The table below lists the longitudinal speed of sound, maximum atomic spin moment and elastic constant C44 of 7 crystals that contain manganese, all calculated with PBEsol in VASP.

| crystal | structure | longitudinal speed of sound (km/s) | max. spin moment of an atom (μB) | C44 (GPa) |
|---|---|---|---|---|
| CsMnF3 | cubic perovskite | 4.7 | 4.57 | 32.8 |
| KMnCuS2 | I-4m2 | 4.2 | 4.04 | 12.5 |
| MnS | rock salt | 5.1 | 3.83 | 35.0 |
| MnCoIrSi | F-43m | 5.7 | 3.24 | 121.0 |
| Na2MnF6 | Fm-3m | 3.8 | 2.70 | 13.4 |
| BaSrMn2F12 | R-3m | 4.6 | 2.69 | 23.5 |
| MnCo3 | Cu3Au type | 6.5 | 2.17 | 221.0 |

Across the table, the elastic constant C44 was generally higher for crystals whose longitudinal speed of sound was higher. Comparing KMnCuS2 with Na2MnF6 went against the tendency: the longitudinal speed of sound of KMnCuS2 was higher (4.2 km/s against 3.8 km/s), yet its elastic constant C44 was lower (12.5 GPa against 13.4 GPa). In this set, the longitudinal speed of sound was highest for MnCo3, with 6.5 km/s, and lowest for Na2MnF6, with 3.8 km/s.